## Calculation of effective hole mass and band gap for crystals that contain gallium

The table lists the effective hole mass and band gap of 9 crystals that contain gallium, as calculated at the LAK level with VASP. Structural relaxation had been performed with PBEsol before the calculations reported here. Unlike the other quantities, the mean atomic mass follows from the composition alone and was not obtained from the calculations.

| crystal | mean atomic mass (u) | hole mass (mₑ) | band gap (eV) |
|---|---|---|---|
| LaYGa2O6 (I-42m) | 46.33 | 0.882 | 4.3 |
| ScGaInN3 (P3m1) | 45.25 | 0.688 | 2.4 |
| Al3Ga2InAs6 (P1) | 65.40 | 0.226 | 2.0 |
| AlGa3Ag4O8 (R-3m) | 49.73 | 0.745 | 1.6 |
| Sc7GaN8 (P-6m2) | 31.03 | 0.359 | 1.4 |
| Ga2In3As3P2 (Imm2) | 77.06 | 0.181 | 1.1 |
| AlGa4Sb5 (I-4) | 91.47 | 0.115 | 1.0 |
| Y6ScGaN8 (P2/m) | 47.51 | 0.432 | 0.9 |
| AlGaSbAs (Pm) | 73.35 | 0.174 | 0.4 |

Where the mean atomic mass is higher, the effective hole mass is mostly smaller. AlGa3Ag4O8 goes against this: its mean atomic mass is higher than that of Sc7GaN8 (49.73 u against 31.03 u), yet its effective hole mass is larger (0.745 mₑ against 0.359 mₑ). The effective hole mass ranges from 0.115 mₑ for AlGa4Sb5 to 0.882 mₑ for LaYGa2O6. The mean effective hole mass is 0.194 mₑ for the 3 crystals that contain arsenic and 0.537 mₑ for those that do not.